Crystals of four elements: computed band gap, shear modulus, bulk modulus and density

Listed are 7 crystals of four elements with their band gap, shear modulus, bulk modulus and density, all calculated with LDA as implemented in CP2K.

| crystal | band gap (eV) | shear modulus (GPa) | bulk modulus (GPa) | density (g/cm³) |
|---|---|---|---|---|
| SiGeSn2O8 (Immm) | 1.7 | 124 | 231.80 | 6.461 |
| Al2In2As3P (Amm2) | 0.9 | 36 | 69.76 | 4.639 |
| Pb4TeSe2S (Pmmm) | 0.0 | 33 | 58.00 | 8.618 |
| Zn3HgTe3S (Pmm2) | 0.5 | 24 | 57.68 | 6.351 |
| GaInBiAs (Pmm2) | 0.0 | 24 | 51.76 | 6.709 |
| AlGaIn2Sb4 (Pmm2) | 0.2 | 27 | 50.92 | 5.484 |
| In4TeSeS2 (P3m1) | 0.0 | 16 | 30.68 | 5.400 |

Averaged over the 3 crystals that contain sulfur, the band gap is 0.2 eV, compared with 0.7 eV for the rest. A higher bulk modulus generally goes with a larger band gap across these crystals. Compare Pb4TeSe2S with AlGaIn2Sb4: the bulk modulus is 58.00 GPa against 50.92 GPa, while the band gap is 0.0 eV against 0.2 eV, so the band gap of Pb4TeSe2S is smaller despite its higher bulk modulus.

The band gaps here come from LDA, which usually gives smaller values than measurement.